The mean nearest-neighbour distance, degree of spin polarisation near the Fermi level and net spin moment per atom of crystals that contain samarium

For this report I calculated the mean nearest-neighbour distance, degree of spin polarisation near the Fermi level and net spin moment per atom of 11 crystals that contain samarium with PBEsol, using VASP 6.6.1, and the results are collected in the table.

| crystal | mean nearest-neighbour distance (Å) | degree of spin polarisation (%) | net moment per atom (μB) |
|---|---|---|---|
| SmAgO2 (P6_3/mmc) | 2.092 | 100 | 1.25 |
| LiSmO2 (P6_3/mmc) | 1.919 | 100 | 1.25 |
| NaSmO2 (P6_3/mmc) | 2.185 | 100 | 1.25 |
| Sm2NiSnO6 (P4/mmm) | 2.056 | 94 | 1.06 |
| SmB5C (P4mm) | 1.792 | 91 | 0.84 |
| Sm2CuS4 (I4/mmm) | 2.459 | 89 | 1.47 |
| SmPTe (P4/nmm) | 2.941 | 86 | 1.76 |
| SmIn5Rh (P4/mmm) | 2.880 | 80 | 0.82 |
| SmGd2AlN (P4/mmm) | 2.602 | 74 | 4.02 |
| SmCo2Ge2 (I4/mmm) | 2.467 | 73 | 1.17 |
| SmGa2FeNi (I-4m2) | 2.518 | 49 | 1.43 |

Of all the crystals in the table, SmPTe has the largest mean nearest-neighbour distance (2.941 Å) and SmB5C the smallest (1.792 Å). Crystals with a larger mean nearest-neighbour distance mostly have a lower degree of spin polarisation near the Fermi level, though this is a tendency and not a strict rule. For SmAgO2 and SmB5C, the relation is reversed. The mean nearest-neighbour distance of SmAgO2 is larger (2.092 Å against 1.792 Å), but its degree of spin polarisation near the Fermi level is higher (100 % against 91 %).